Change in volume per atom and distance to the site's neighbours of point defects in crystals that contain barium

We start from a table of 11 point defects in crystals that contain barium. The columns give the change in volume per atom and distance to the site's neighbours, which were obtained from r2SCAN calculations run in VASP.

| crystal | crystal structure | defect | change in volume (%) | mean distance to neighbours (Å) |
|---|---|---|---|---|
| Ba2YCu3O6 | P4/mmm | 16.7% C | 3.626 | 1.8733 |
| BaHf2PbO6 | Pmm2 | 8.33% N | 1.308 | 2.1624 |
| BaPt | NiAs type | 12.5% Al | 3.275 | 2.4553 |
| BaTaS3 | P6_3/mmc | 16.7% Nb | 0.018 | 2.5015 |
| BaIF | P4/nmm | H-doped, cell of 24 atoms | -0.035 | 2.7136 |
| BaN2 | C2/c | 12.5% Zr | -3.672 | 2.7218 |
| BaMoO3 | cubic perovskite | 12.5% K | -1.061 | 2.8517 |
| BaB6 | Pm-3m | Ca-doped, cell of 56 atoms | -1.066 | 3.1157 |
| Ba2CaWS6 | I4/m | La-doped, cell of 30 atoms | -1.745 | 3.1974 |
| BaSi2 | CdI2 type | 16.7% Na | -1.553 | 3.2532 |
| BaPd2As2 | P4/mmm | 25% K | -1.109 | 3.5377 |

Reading down the distance to the site's neighbours column, BaPd2As2 with 25% K has the largest value at 3.5377 Å, and Ba2YCu3O6 with 16.7% C has the smallest at 1.8733 Å. As a rule, a larger distance to the site's neighbours tends to come with a smaller change in volume per atom in this table, though not in every case. Compare BaPd2As2 with 25% K and BaN2 with 12.5% Zr. BaPd2As2 with 25% K has the larger distance to the site's neighbours, 3.5377 Å against 2.7218 Å. But its change in volume per atom, -1.109 %, is larger than the -3.672 % of BaN2 with 12.5% Zr. A useful pair to look at is BaPt with 12.5% Al and BaTaS3 with 16.7% Nb. With a distance to the site's neighbours of 2.4553 Å and 2.5015 Å they are close, yet the change in volume per atom is 3.275 % for BaPt with 12.5% Al and 0.018 % for BaTaS3 with 16.7% Nb.